The table below lists the band gap and volume per atom of 17 crystals that contain oxygen, calculated with PBE+U in SIESTA 5.4.2.

```
crystal              band gap (eV)  volume per atom (Å³)
SrTi2SnO6 (P4mm)              1.94                  12.6
CaZrO3 (Imma)                 3.53                  13.4
SnO2 (P3_121)                 1.57                  17.1
ZrTi3S6O2 (Amm2)              0.24                  18.5
Ba2CaTi3O9 (Cmm2)             2.11                  12.9
ZrTiO4 (P2/c)                 2.85                  13.3
SiCO4 (I-4)                   7.04                  10.4
SnSiO4 (F-43m)                2.26                  23.5
Mg2CrWO8 (Amm2)               2.76                  13.3
TiRuO3 (Cc)                   0.81                  10.6
ZrHf2TiO8 (C222)              3.16                  13.8
K2NiO2 (I4/mmm)               2.41                  20.5
Sr3ZrTi2O9 (P4/mmm)           2.20                  13.2
ZrTi3O8 (P3m1)                3.57                  26.7
ScTaO4 (P-4m2)                2.54                  10.8
ZrSn3O8 (P3m1)                1.60                  30.7
Ba2HfTiO6 (Amm2)              2.52                  14.2
```

At the two ends of the range in band gap are ZrTi3S6O2, with 0.24 eV, and SiCO4, with 7.04 eV. The volume per atom and the band gap do not appear to be related in any systematic way here.